A survey of density and mean nearest-neighbour distance in crystals of space group I-4m2 that contain nitrogen

Listed below are 13 crystals of space group I-4m2 that contain nitrogen together with their density and mean nearest-neighbour distance, as calculated with SevenNet-l3i5 in SevenNet. It should be kept in mind that some of these crystals exist only on paper. The calculations do not show whether each of them can actually be made.

| crystal | density (g/cm³) | mean nearest-neighbour distance (Å) |
|---|---|---|
| Hf2TiNbN4 | 10.37 | 2.2141 |
| Hf2NbAlN4 | 10.07 | 2.1429 |
| Zr2HfAlN4 | 8.02 | 2.1561 |
| TiMoN | 7.18 | 2.0665 |
| GaCu2IN2 | 6.91 | 2.1821 |
| GaIn2As2N | 5.76 | 2.3626 |
| Ga3B2N5 | 5.44 | 1.7728 |
| Al2InN3 | 4.76 | 1.9616 |
| Ti4CN | 4.59 | 2.0778 |
| B7SbN6 | 4.56 | 1.6273 |
| Sc2InN3 | 4.53 | 2.1242 |
| Sc3Ti2N3O4 | 4.08 | 1.9879 |
| B7PN6 | 3.46 | 1.5823 |

The density spans a range from 3.46 g/cm³ for B7PN6 to 10.37 g/cm³ for Hf2TiNbN4. There is a general tendency for the density to be higher where the mean nearest-neighbour distance is larger. One exception is GaIn2As2N: its mean nearest-neighbour distance of 2.3626 Å is larger than that of Hf2NbAlN4 (2.1429 Å), but its density, 5.76 g/cm³, is lower than the 10.07 g/cm³ of Hf2NbAlN4. Compare Hf2NbAlN4 and Sc2InN3: the mean nearest-neighbour distance is 2.1429 Å and 2.1242 Å, nearly identical, whereas the density is 10.07 g/cm³ and 4.53 g/cm³.